Below are 7 crystals of three elements with their formation energy, mean nearest-neighbour distance and density of states near the Fermi level. All values were calculated in VASP 6.6.1 at the PBEsol level.

```
crystal   structure  formation energy (eV/atom)  mean nearest-neighbour distance (Å)  DOS within 0.2 eV of the Fermi level (states/eV per atom)
ZnSnSe2      P4/mmm                      -0.350                               2.8101                                                        0.2
Hg5Te4Se     I4/mmm                      -0.065                               2.9074                                                        0.5
Nb4CN2       I4/mmm                      -1.020                               2.1367                                                        0.5
TaNbMo2        Imm2                      -0.148                               2.7354                                                        0.6
Cr3MoSi4         R3                      -0.354                               2.3255                                                        1.0
AlCu5Hg2     I4/mmm                      -0.010                               2.5611                                                        0.3
NiIr3Si4         R3                      -0.624                               2.4192                                                        0.3
```

Of all entries, Hg5Te4Se shows the largest mean nearest-neighbour distance (2.9074 Å) and Nb4CN2 the smallest (2.1367 Å). There is a general tendency here for a larger mean nearest-neighbour distance to go with a higher formation energy. Against the trend, ZnSnSe2 has a formation energy of -0.350 eV/atom, lower than the -0.010 eV/atom of AlCu5Hg2, even though its mean nearest-neighbour distance of 2.8101 Å is larger than the 2.5611 Å of AlCu5Hg2.